The Poisson's ratio and elastic constant C13 of 14 crystals that contain germanium were calculated with PBEsol in VASP, and the results are collected in the following table.

```
crystal             Poisson's ratio  C13 (GPa)
Si3GeO8 (R-3)                0.2337     208.15
In4GeBi2Te (I-42m)           0.3141      30.95
GeSn2Pb (P-4m2)              0.3022      33.34
WGe (WC type)                0.2846     205.33
GeSn (P-3m1)                 0.3121      30.92
Hf2SiGeO8 (I-4m2)            0.3063     148.75
ZnGeN2 (R-3m)                0.2946      94.11
Ge4TeSe2S (P4/mmm)           0.2724       6.60
TiTaGe2 (P4/mmm)             0.3319      43.18
Mg3ZnGe2O8 (P-3m1)           0.3256      65.93
ZrHfGe2O8 (P-4m2)            0.3581     138.90
CsGeF3 (R3c)                 0.3366       5.58
Li8GeO6 (R-3)                0.2379      57.90
Ge3SnTe4 (R-3m)              0.2045      39.11
```

The Poisson's ratio shows no systematic dependence on the elastic constant C13 for these crystals. The elastic constant C13 ranges from 5.58 GPa for CsGeF3 to 208.15 GPa for Si3GeO8. The 5 crystals that contain oxygen have a mean elastic constant C13 of 123.93 GPa, compared with 54.35 GPa for the others.